The effective hole mass and electron affinity of sheets that contain sulfur, as calculated

Below are the effective hole mass and electron affinity of 13 sheets that contain sulfur, all calculated with r2SCAN in VASP. These calculations start from structures that had already been relaxed with PBE+D3(BJ).

\begin{tabular}{lrrr}
\hline
crystal & form & hole mass (mₑ) & electron affinity (eV) \\
\hline
WTeS & single layer & 1.825 & 3.466 \\
HfSn2S6 & 2 layers & 0.407 & 5.619 \\
WS2 & 2 layers & 0.842 & 3.934 \\
PtS2 & 5 layers & 1.236 & 4.990 \\
WMoSe2S2 & single layer & 0.529 & 3.858 \\
Pd3P2S8 & 2 layers & 1.165 & 4.727 \\
Zr2Hf2Se3S5 & single layer & 0.221 & 5.256 \\
Hf3Se2S4 & single layer & 0.234 & 5.008 \\
SnSeS & 2 layers & 0.441 & 5.272 \\
Mo2SeS3 & 2 layers & 1.218 & 4.469 \\
MoS2 & 3 layers & 0.727 & 4.348 \\
HfS2 & 2 layers & 0.276 & 5.169 \\
HfSeS & single layer & 0.223 & 5.010 \\
\hline
\end{tabular}

Looking at effective hole mass, WTeS comes out highest at 1.825 mₑ and Zr2Hf2Se3S5 lowest at 0.221 mₑ. Crystals with a larger electron affinity mostly have a smaller effective hole mass, though not in every case. PtS2 doesn't follow this. Its electron affinity is larger than that of WMoSe2S2 (4.990 eV against 3.858 eV), yet its effective hole mass, 1.236 mₑ, is larger than the 0.529 mₑ of WMoSe2S2. A mean effective hole mass of 0.272 mₑ holds for the 5 crystals that contain hafnium, compared with 0.998 mₑ for the others.